All values in the table were calculated with PBE+rVV10L in VASP 6.6.1 and give the lattice parameter c and mean nearest-neighbour distance of 11 crystals of space group P-3m1 that contain nitrogen.

| crystal | c (Å) | mean nearest-neighbour distance (Å) |
|---|---|---|
| Y2AlN3 | 7.95 | 2.30 |
| Zr2HfN3 | 7.92 | 2.27 |
| Sc2InN3 | 7.85 | 2.27 |
| Zr2TiN3 | 7.73 | 2.22 |
| HfMo2N3 | 7.66 | 2.18 |
| Zr2MoN3 | 7.63 | 2.24 |
| Hf2CrN3 | 7.36 | 2.18 |
| AlGa2N3 | 7.27 | 2.09 |
| HfRu2N3 | 6.68 | 2.16 |
| SrZn2N2 | 6.25 | 2.25 |
| WMoN2 | 5.74 | 2.18 |

In general, the mean nearest-neighbour distance is larger for crystals whose lattice parameter c is larger. Against this tendency, HfMo2N3 has a larger lattice parameter c than SrZn2N2 (7.66 Å and 6.25 Å) and still a smaller mean nearest-neighbour distance (2.18 Å and 2.25 Å). AlGa2N3 is a further exception: its lattice parameter c is larger than that of WMoN2 (7.27 Å vs. 5.74 Å), yet its mean nearest-neighbour distance is smaller than that of WMoN2 (2.09 Å vs. 2.18 Å). For the 3 crystals that contain zirconium, the mean lattice parameter c is 7.76 Å, compared with 7.09 Å for the rest. In the table, the largest lattice parameter c belongs to Y2AlN3 (7.95 Å) and the smallest lattice parameter c to WMoN2 (5.74 Å).